Films that contain bismuth: surface energy and work function

GPAW 26.7.0 calculations at the PBEsol level gave the surface energy and work function of the 7 films that contain bismuth listed here.

| crystal | crystal structure | film | surface energy (J/m²) | work function (eV) |
|---|---|---|---|---|
| GaCu2Bi(11-20) | P-6m2 | 4.1 Å | 0.660 | 4.2 |
| Lu3NiPt2Bi3(010) | Imm2 | 13.7 Å | 1.221 | 3.7 |
| LiLaBi2(100) | P4/nmm | 9.1 Å | 0.971 | 3.8 |
| GaBi(110) | zinc blende | 11.2 Å | 0.432 | 4.1 |
| AgBiS2(11-20) | R-3m | 6.0 Å | 0.655 | 4.5 |
| Pd2PtBi3(11-20) | R-3c | 11.2 Å | 0.787 | 4.3 |
| Bi3SbTe3Se3(010) | Cm | 6.3 Å | 0.391 | 4.9 |

Bi3SbTe3Se3(010) has the largest work function in the table (4.9 eV), and Lu3NiPt2Bi3(010) has the smallest (3.7 eV). As a rule, a larger work function goes with a lower surface energy in this table. Compare Pd2PtBi3(11-20) and GaBi(110): the work function is 4.3 eV against 4.1 eV, the surface energy 0.787 J/m² against 0.432 J/m², so Pd2PtBi3(11-20) combines a larger work function with a surface energy that is higher.